## Table of crystals that contain cobalt with their computed density of states near the Fermi level and formation energy

What you see in the table are the density of states near the Fermi level and formation energy of 8 crystals that contain cobalt, calculated with LDA using VASP.

\begin{tabular}{lrr}
\hline
crystal & DOS within 0.2 eV of the Fermi level (states/eV per atom) & formation energy (eV/atom) \\
\hline
CoSiC (half-Heusler) & 0.4 & 0.719 \\
Co2NiCu (Cm) & 1.2 & 0.105 \\
CoNi2Cu (Cmmm) & 1.3 & 0.059 \\
Nb3Co2Cu (P4/mmm) & 1.0 & -0.027 \\
ZnCo6GeC2 (P4/mmm) & 0.6 & -0.142 \\
CoNiPd2Ge4 (Pm) & 0.3 & -0.401 \\
CoPdSi4 (R-3m) & 0.2 & -0.469 \\
CoPtSiGe (Pmn2\_1) & 0.2 & -0.563 \\
\hline
\end{tabular}

The formation energy spans from -0.563 eV/atom for CoPtSiGe up to 0.719 eV/atom for CoSiC. Roughly speaking, the crystals that have the higher formation energy are also the ones with the higher density of states near the Fermi level, though there are exceptions. Not every pair fits. For CoSiC the formation energy is 0.719 eV/atom and for CoNi2Cu it is 0.059 eV/atom, so CoSiC is ahead there. Its density of states near the Fermi level, however, is lower: 0.4 states/eV per atom for CoSiC, 1.3 states/eV per atom for CoNi2Cu. Averaged over the 3 crystals that contain germanium, the formation energy is -0.369 eV/atom. Over the remaining crystals it is 0.077 eV/atom.